**Crystals of space group P2: mean nearest-neighbour distance, lattice parameter c and formation energy**

The table below gives the mean nearest-neighbour distance, lattice parameter c and formation energy of 9 crystals of space group P2. All values were obtained from PBE+D3(BJ) calculations carried out in the unnamed code.

| crystal | mean nearest-neighbour distance (Å) | c (Å) | formation energy (eV/atom) |
|---|---|---|---|
| ZrHfF8 | 2.123 | 5.63 | -3.65 |
| ZrHfCl8 | 2.389 | 6.34 | -1.94 |
| HfTiCl8 | 2.320 | 6.23 | -1.81 |
| ScNbCl8 | 2.346 | 6.23 | -1.68 |
| ZrHfBr8 | 2.546 | 6.68 | -1.63 |
| Zr2HfTaS8 | 2.496 | 6.13 | -1.53 |
| ScVCl8 | 2.282 | 6.09 | -1.51 |
| ZrHfI8 | 2.772 | 7.16 | -1.25 |
| PdPtTe2Se2 | 2.589 | 6.80 | -0.34 |

Values of the formation energy range from -3.65 eV/atom for ZrHfF8 to -0.34 eV/atom for PdPtTe2Se2. Broadly speaking, the mean nearest-neighbour distance follows the formation energy: where one is higher, the other is usually larger. ScVCl8 and ZrHfCl8 depart from this pattern: with -1.51 eV/atom against -1.94 eV/atom, ScVCl8 has the higher formation energy, yet its mean nearest-neighbour distance of 2.282 Å is smaller than the 2.389 Å found for ZrHfCl8. Averaged over the 6 crystals that contain hafnium, the formation energy is -1.97 eV/atom. For the other crystals the mean is -1.18 eV/atom.